For 14 crystals that contain arsenic, I calculated the band gaps with HSE06, using VASP 6.6.1. The values are collected below. The geometries used here come from an earlier relaxation with rev-vdW-DF2. For clarity, the mean atomic mass is derived from the formula and is not a calculated result.

```json
[
  {"crystal": "Ti2Tl2AsPSe10 (Cm)", "mean atomic mass (u)": 87.51, "band gap (eV)": 1.3},
  {"crystal": "Al3B5As8 (Pmm2)", "mean atomic mass (u)": 45.90, "band gap (eV)": 1.1},
  {"crystal": "BAs (P3m1)", "mean atomic mass (u)": 42.87, "band gap (eV)": 0.9},
  {"crystal": "Ge3SnAsS2Cl (Pm)", "mean atomic mass (u)": 63.89, "band gap (eV)": 0.8},
  {"crystal": "Sn2AsBr (Pmn2_1)", "mean atomic mass (u)": 98.06, "band gap (eV)": 0.7},
  {"crystal": "Ge2As2Te4S (R3m)", "mean atomic mass (u)": 93.06, "band gap (eV)": 0.6},
  {"crystal": "Ge2As2Te5 (P-3m1)", "mean atomic mass (u)": 103.68, "band gap (eV)": 0.5},
  {"crystal": "Pb2SbAsTe5 (P3m1)", "mean atomic mass (u)": 138.79, "band gap (eV)": 0.5},
  {"crystal": "BAs (Fmm2)", "mean atomic mass (u)": 42.87, "band gap (eV)": 0.4},
  {"crystal": "Sn2SbAsTe4S (C2/m)", "mean atomic mass (u)": 108.51, "band gap (eV)": 0.2},
  {"crystal": "MnAsSe3 (C2/m)", "mean atomic mass (u)": 73.35, "band gap (eV)": 0.0},
  {"crystal": "As2PCl (P3m1)", "mean atomic mass (u)": 54.07, "band gap (eV)": 0.0},
  {"crystal": "Mn2As2CO2 (C2/m)", "mean atomic mass (u)": 43.39, "band gap (eV)": 0.0},
  {"crystal": "AlBAsN (P3m1)", "mean atomic mass (u)": 31.68, "band gap (eV)": 0.0}
]
```

Comparing the mean atomic mass with the band gap across the table, no consistent relation emerges. For BAs (P3m1) the mean atomic mass is 42.87 u, and for Mn2As2CO2 it is 43.39 u, so the two are close. Their band gaps, however, are 0.9 eV and 0.0 eV.